# Density of states near the Fermi level and outward shift of the neighbours of point defects in crystals that contain gallium

We calculated density of states near the Fermi level and outward shift of the neighbours for 7 point defects in crystals that contain gallium. The method was r2SCAN+rVV10, and the program was the unnamed code.

| crystal | crystal structure | defect | DOS within 0.4 eV of the Fermi level (states/eV per atom) | mean outward shift of neighbours (Å) |
|---|---|---|---|---|
| Li2Ga4PtRh | R-3m | Li vacancy, cell of 31 atoms | 0.328 | -0.116 |
| Al3GaIn2As6 | C2/m | In vacancy, cell of 35 atoms | 0.343 | -0.112 |
| SrGa2NiPt | P4/nmm | Ni vacancy, cell of 29 atoms | 0.474 | -0.087 |
| ThGa | Pnma | Th vacancy (site 2 of 2), cell of 31 atoms | 0.823 | -0.021 |
| GaGe3BiTe6 | R3m | Ge vacancy (site 2 of 3), cell of 32 atoms | 0.317 | -0.017 |
| GaFe3Co4 | P4/mmm | Fe vacancy (site 3 of 3), cell of 31 atoms | 0.509 | -0.006 |
| Ga2GeSb2Te7 | P3m1 | Te-on-Sb antisite (site 2 of 2), cell of 36 atoms | 0.328 | 0.012 |

The outward shift of the neighbours and the density of states near the Fermi level show no clear relation in this table. The largest outward shift of the neighbours belongs to the Te-on-Sb antisite in Ga2GeSb2Te7. The smallest belongs to the Li vacancy in Li2Ga4PtRh.